**Band gaps of crystals that contain tellurium**

The band gaps given here for 10 crystals that contain tellurium are calculated values (HISS, the unnamed code). The structures used in these calculations had previously been relaxed with HSE06. The column of mean atomic masses follows from the formulas and requires no calculation of the crystals.

| crystal | structure | band gap (eV) | mean atomic mass (u) |
|---|---|---|---|
| Al3AgP2Te2 | P-4m2 | 1.487 | 63.2 |
| Mg4CdHg5Te10 | C2 | 1.510 | 124.4 |
| Al6Ag2AsP3Te4 | Fmm2 | 1.545 | 66.0 |
| Mg2CdHgTe4 | P3m1 | 1.622 | 109.0 |
| ZnTe | P6_422 | 1.665 | 96.5 |
| Mg2CdHg2Te5 | C222 | 1.691 | 120.0 |
| Al6Ag2As3PTe4 | Fmm2 | 1.715 | 71.5 |
| Al3AgAs2Te2 | P-4m2 | 1.821 | 74.2 |
| Mg4Cd5HgTe10 | C222 | 2.245 | 106.8 |
| TeO2 | P2_12_12_1 | 4.845 | 53.2 |

The data give no indication of a systematic dependence of the band gap on the mean atomic mass. The largest band gap in the table is found for TeO2, with 4.845 eV. The smallest band gap is that of Al3AgP2Te2, with 1.487 eV.